# Computed distance to the site's neighbours and change in volume per atom of selected point defects in crystals that contain selenium

For this report I calculated the distance to the site's neighbours and change in volume per atom of 9 point defects in crystals that contain selenium, using PBE+D3(BJ) in VASP, and the results are gathered in the table below.

| crystal | crystal structure | defect | mean distance to neighbours (Å) | change in volume (%) |
|---|---|---|---|---|
| BiAsTe2Se | R3m | 25% P | 2.827 | −2.65 |
| BiSbTe2Se | R3m | 25% Sn, +2.4% biaxial strain in the (0001) plane | 3.041 | −0.31 |
| ZrTaSe4 | C2/c | 16.7% Al | 2.554 | −0.20 |
| PtSn2Se5S | Cm | 10% As | 2.646 | −3.59 |
| W4Se3S5 | Pm | 25% In | 2.638 | 7.02 |
| PtSe2 | CdI2 type | Sb-doped, cell of 27 atoms | 2.647 | 1.27 |
| WMoTeSe3 | P3m1 | 16.7% In | 2.752 | 2.06 |
| Sb2Se3 | Pnma | 6.25% Ti | 2.684 | −2.84 |
| GaInSe2 | R3m | Cd-doped, cell of 28 atoms | 2.635 | −0.80 |

In this table there is no clear relationship between the change in volume per atom and the distance to the site's neighbours. Of the crystals in the table, W4Se3S5 with 25% In has the largest change in volume per atom (7.02 %) and PtSn2Se5S with 10% As has the smallest change in volume per atom (−3.59 %).